### Point defects in crystals that contain tellurium: substitution energy and distance to the site's neighbours

The table lists substitution energy and distance to the site's neighbours for 15 point defects in crystals that contain tellurium, calculated with PBE in VASP.

| crystal | crystal structure | defect | substitution energy (eV) | mean distance to neighbours (Å) |
|---|---|---|---|---|
| Hg2TeSe | R3m | Al-doped, cell of 28 atoms | −0.83 | 2.5319 |
| MgCdTe2 | P-4m2 | Se-doped, cell of 32 atoms | −0.46 | 2.6780 |
| AgSbTe2 | R-3m | Pb-doped, cell of 28 atoms | −0.17 | 3.1802 |
| AlAgTe2 | R3m | Pb-doped, cell of 28 atoms | −0.16 | 3.1559 |
| GaCuTe2 | R-3m | Ag-doped, cell of 28 atoms | −0.06 | 2.9021 |
| Sn3TeSe2 | P-3m1 | Br-doped, cell of 24 atoms | −0.05 | 3.2383 |
| ZnHg2Te3 | Imm2 | Cd-doped, cell of 30 atoms | 0.00 | 2.8604 |
| InCuTe2 | I-42d | Zn-doped, cell of 32 atoms | 0.03 | 2.7004 |
| BiSb3Te6 | – | I-doped, sheet, cell of 20 atoms | 0.17 | 3.2503 |
| ZnHg4Te5 | R3m | Sb-doped, cell of 30 atoms | 0.83 | 2.7601 |
| Al2CdTe4 | I4_1/amd | Ag-doped, cell of 28 atoms | 0.91 | 2.7800 |
| CdPbTe2 | R-3m | Sb-doped, cell of 28 atoms | 1.07 | 3.1152 |
| Mg2Zn2TeS3 | Amm2 | Ga-doped, cell of 32 atoms | 1.16 | 2.5866 |
| Pb5Te4Se | Fmmm | Ag-doped, cell of 30 atoms | 1.48 | 3.1499 |
| Cd5Te4S | R3m | Bi-doped, cell of 30 atoms | 1.84 | 2.8739 |

In this table, substitution energy and distance to the site's neighbours appear unrelated. Bi-doped Cd5Te4S has the highest substitution energy, at 1.84 eV. Al-doped Hg2TeSe has the lowest, at −0.83 eV.

Conditions: neutral defects, energies relative to the pure elements as the source and sink of atoms.